### Minimum direct gaps of crystals of space group P4mm that contain oxygen

The table lists the minimum direct gaps of 9 crystals of space group P4mm that contain oxygen, calculated with PBE in GPAW. The crystal structures used here had previously been relaxed with r2SCAN. Unlike the other columns, the mean atomic mass is determined by the formula alone and was not calculated.

\begin{tabular}{lrr}
\hline
crystal & mean atomic mass (u) & minimum direct gap (eV) \\
\hline
ZrHfPb2O6 & 78 & 2.47 \\
PbTiO3 & 61 & 2.56 \\
SrCaHf2O6 & 58 & 4.00 \\
Sr2ZrHfO6 & 54 & 3.63 \\
MgHfO3 & 50 & 2.51 \\
BaTiO3 & 47 & 2.15 \\
MgZrO3 & 33 & 2.79 \\
SrCaTi2O6 & 32 & 2.31 \\
MgTiO3 & 24 & 3.26 \\
\hline
\end{tabular}

SrCaHf2O6 and BaTiO3 mark the two ends of the minimum direct gap range, at 4.00 eV and 2.15 eV respectively. A comparison of the mean atomic mass and minimum direct gap columns reveals no consistent trend. Separating the 3 crystals that contain strontium from the others gives mean minimum direct gaps of 3.31 eV and 2.62 eV, respectively.

Calculations such as these cannot establish that every crystal listed can be made. Some of them exist only on paper.